Calculated mean nearest-neighbour distance and density of states near the Fermi level for films that contain calcium

For 11 films that contain calcium we calculated the mean nearest-neighbour distance and density of states near the Fermi level with PBE in GPAW 26.7.0, and the table collects those values.

| crystal | crystal structure | film | mean nearest-neighbour distance (Å) | DOS within 0.2 eV of the Fermi level (states/eV per atom) |
|---|---|---|---|---|
| CaGa2(11-20) | P6/mmm | 10.8 Å | 2.7887 | 0.813 |
| CaYAgGe(100) | C2/m | 5.5 Å | 2.8625 | 0.639 |
| Ca2CdPd(010) | – | 8 Å, Ca at the surface | 2.8731 | 0.594 |
| CaGa3Si(100) | I4mm | 4.5 Å | 2.7287 | 0.572 |
| CaCo2P2(100) | I4/mmm | 7.7 Å | 2.2929 | 0.538 |
| CaBe2Ge2(100) | P4/nmm | 4.0 Å | 2.4063 | 0.494 |
| Ca2N(11-20) | R-3m | 3.6 Å | 2.2031 | 0.400 |
| SrCaGe4(11-20) | – | 8 Å, Ca at the surface | 2.7813 | 0.390 |
| CaAlSi(11-20) | P-6m2 | 16.8 Å | 2.6970 | 0.382 |
| BaCaSi4(11-20) | – | 8 Å, Ba at the surface | 2.6281 | 0.347 |
| CaGa2C2(110) | P2/m | 10.2 Å | 2.0553 | 0.240 |

The density of states near the Fermi level spans from 0.240 states/eV per atom for CaGa2C2(110) up to 0.813 states/eV per atom for CaGa2(11-20). There's a tendency here. Where the mean nearest-neighbour distance is larger, the density of states near the Fermi level is usually higher as well. Not every crystal fits, though. SrCaGe4(11-20) has a mean nearest-neighbour distance of 2.7813 Å against 2.2929 Å for CaCo2P2(100), but its density of states near the Fermi level, at 0.390 states/eV per atom, is lower than the 0.538 states/eV per atom of CaCo2P2(100).